# Volumes per atom, crystals that contain tin

Volumes per atom were calculated for 14 crystals that contain tin with PBE in the unnamed code and are collected below. The mean atomic mass column comes from the formula, not from the calculations.

| crystal | structure | volume per atom (Å³) | mean atomic mass (u) |
|---|---|---|---|
| Cs4Sn | Pm-3m | 83.3 | 130 |
| SnTe | Cccm | 42.4 | 123 |
| Sn3Se2 | P4/nmm | 28.5 | 103 |
| Si2Sn5 | P6/mmm | 48.0 | 93 |
| Cu4Sn | P6_3/mmc | 15.2 | 75 |
| Ca2Sn2N | Pmm2 | 23.4 | 66 |
| ZnSnP2 | chalcopyrite | 23.2 | 62 |
| SrSnS3 | cubic perovskite | 25.7 | 61 |
| Sn3O4 | C2/m | 19.4 | 60 |
| Si2Sn | antifluorite | 23.7 | 58 |
| SnC2 | Pnnm | 13.5 | 48 |
| SnH2 | I4/mmm | 13.1 | 40 |
| MgSnO4 | P6/mmm | 21.5 | 35 |
| Mg3SnO4 | P4/nmm | 11.6 | 32 |

Where the volume per atom is larger, the mean atomic mass is mostly higher too. Counterexample: volume per atom of Si2Sn is larger than that of Cu4Sn (23.7 Å³, 15.2 Å³), yet the mean atomic mass of Si2Sn is lower (58 u, 75 u). Cs4Sn has the largest volume per atom in the table, 83.3 Å³. Mg3SnO4 has the smallest, 11.6 Å³.